We take 7 crystals that contain vanadium and compare their density of states near the Fermi level and net spin moment per atom, calculated with RPBE using SIESTA. Unlike the other columns, the mean atomic mass is fixed by the formula rather than calculated.

```
crystal           DOS within 0.2 eV of the Fermi level (states/eV per atom)  net moment per atom (μB)  mean atomic mass (u)
HfVCo4Si4 (Cmmm)                                                      0.643                      0.19                  57.8
Hf2Ti2VN5 (I4mm)                                                      0.532                      0.14                  57.4
VO (rock salt)                                                        1.022                      1.29                  33.5
VMnO4 (Cmmm)                                                          0.331                      0.66                  28.3
VCrO4 (Cmmm)                                                          0.366                      0.50                  27.8
VO2 (P4_2/mnm)                                                        0.533                      0.33                  27.6
TiVO4 (Cmmm)                                                          0.525                      0.17                  27.1
```

VO has the largest net spin moment per atom in the table, 1.29 μB, while Hf2Ti2VN5 has the smallest, 0.14 μB. Plot net spin moment per atom against mean atomic mass for this set and you get a scatter without an obvious trend.